The table lists mean nearest-neighbour distance and maximum atomic spin moment for 10 single layers that contain chlorine, calculated with PBEsol in GPAW.

| crystal | mean nearest-neighbour distance (Å) | max. spin moment of an atom (μB) |
|---|---|---|
| NiICl | 2.502 | 1.32 |
| NiBrCl | 2.414 | 1.41 |
| Fe2AsCl | 2.413 | 2.30 |
| TiCl3 | 2.396 | 0.72 |
| CoCl2 | 2.388 | 2.43 |
| CdNi2Cl6 | 2.388 | 1.45 |
| Cr2Br3Cl3 | 2.384 | 2.72 |
| TiMnCl6 | 2.361 | 4.18 |
| NiCl2 | 2.357 | 1.45 |
| Cr2BrCl5 | 2.343 | 2.70 |

The table shows maximum atomic spin moment falling as mean nearest-neighbour distance rises. Crystals with a larger mean nearest-neighbour distance mostly have a smaller maximum atomic spin moment. The tendency does not hold for CoCl2 and NiCl2. Despite a larger mean nearest-neighbour distance (2.388 Å against 2.357 Å), CoCl2 has a larger maximum atomic spin moment, 2.43 μB against 1.45 μB. At the top of the maximum atomic spin moment range is TiMnCl6 with 4.18 μB. At the bottom is TiCl3 with 0.72 μB. The mean nearest-neighbour distance of TiMnCl6 and NiCl2 is almost equal, 2.361 Å and 2.357 Å. Their maximum atomic spin moment differs clearly: 4.18 μB against 1.45 μB. Mean maximum atomic spin moment: 1.41 μB for the 4 crystals that contain nickel, 2.51 μB for the rest.